## Density of states near the Fermi level, mean nearest-neighbour distance, density and formation energy in crystals that contain indium

The table below lists the density of states near the Fermi level, mean nearest-neighbour distance, density and formation energy of 7 crystals that contain indium, all of which I calculated with PBE in Quantum ESPRESSO.

```json
[
  {"crystal": "InNiAuSn (P3m1)", "DOS within 0.2 eV of the Fermi level (states/eV per atom)": 0.530, "mean nearest-neighbour distance (Å)": 2.6539, "density (g/cm³)": 10.073, "formation energy (eV/atom)": -0.20},
  {"crystal": "Hf2InS3 (P-3m1)", "DOS within 0.2 eV of the Fermi level (states/eV per atom)": 0.449, "mean nearest-neighbour distance (Å)": 2.7228, "density (g/cm³)": 7.103, "formation energy (eV/atom)": -1.17},
  {"crystal": "In2SbP (R-3m)", "DOS within 0.2 eV of the Fermi level (states/eV per atom)": 0.487, "mean nearest-neighbour distance (Å)": 2.8537, "density (g/cm³)": 6.347, "formation energy (eV/atom)": 0.01},
  {"crystal": "InTl (R-3m)", "DOS within 0.2 eV of the Fermi level (states/eV per atom)": 0.509, "mean nearest-neighbour distance (Å)": 3.4538, "density (g/cm³)": 9.082, "formation energy (eV/atom)": 0.02},
  {"crystal": "In2NiCu2Ag (P-6m2)", "DOS within 0.2 eV of the Fermi level (states/eV per atom)": 0.327, "mean nearest-neighbour distance (Å)": 2.6116, "density (g/cm³)": 8.899, "formation energy (eV/atom)": 0.10},
  {"crystal": "InSb2P3 (P-6m2)", "DOS within 0.2 eV of the Fermi level (states/eV per atom)": 0.371, "mean nearest-neighbour distance (Å)": 2.6874, "density (g/cm³)": 4.604, "formation energy (eV/atom)": 0.20},
  {"crystal": "In2F (CdI2 type)", "DOS within 0.2 eV of the Fermi level (states/eV per atom)": 0.311, "mean nearest-neighbour distance (Å)": 2.7029, "density (g/cm³)": 6.315, "formation energy (eV/atom)": -0.99}
]
```

The density of states near the Fermi level ranges from 0.311 states/eV per atom for In2F to 0.530 states/eV per atom for InNiAuSn. Where one crystal has a higher density than another, its density of states near the Fermi level is usually higher too. Compare In2NiCu2Ag and In2SbP. Although the density of In2NiCu2Ag (8.899 g/cm³) is higher than that of In2SbP (6.347 g/cm³), the density of states near the Fermi level of In2NiCu2Ag (0.327 states/eV per atom) is lower than that of In2SbP (0.487 states/eV per atom). A near match in density (6.347 g/cm³ for In2SbP, 6.315 g/cm³ for In2F) does not bring a match in density of states near the Fermi level, which is 0.487 states/eV per atom and 0.311 states/eV per atom respectively. Volumes from PBE are usually a little above the measured values, so the densities are a little too low.